### Values of lattice parameter c, band gap, lattice parameter b and mean nearest-neighbour distance for crystals of space group Ima2 that contain phosphorus

In the following table, 6 crystals of space group Ima2 that contain phosphorus are compared by their lattice parameter c, band gap, lattice parameter b and mean nearest-neighbour distance, as calculated with PBEsol in the unnamed code.

| crystal | c (Å) | band gap (eV) | b (Å) | mean nearest-neighbour distance (Å) |
|---|---|---|---|---|
| Ga2SbP | 11.550 | 0.00 | 8.1858 | 2.44 |
| GaSbP2 | 9.466 | 0.00 | 9.6018 | 2.43 |
| GaBP2 | 9.927 | 0.51 | 7.1246 | 2.08 |
| GaInP2 | 11.307 | 0.76 | 8.0193 | 2.41 |
| Ga2AsP | 11.094 | 1.00 | 7.8469 | 2.38 |
| GaAlP2 | 10.913 | 1.46 | 7.7154 | 2.36 |

There is a general tendency for the mean nearest-neighbour distance to be larger when the lattice parameter b is larger. Against this tendency, the mean nearest-neighbour distance of GaSbP2 is smaller than that of Ga2SbP, 2.43 Å as opposed to 2.44 Å, even though GaSbP2 has the larger lattice parameter b of the two (9.6018 Å as opposed to 8.1858 Å).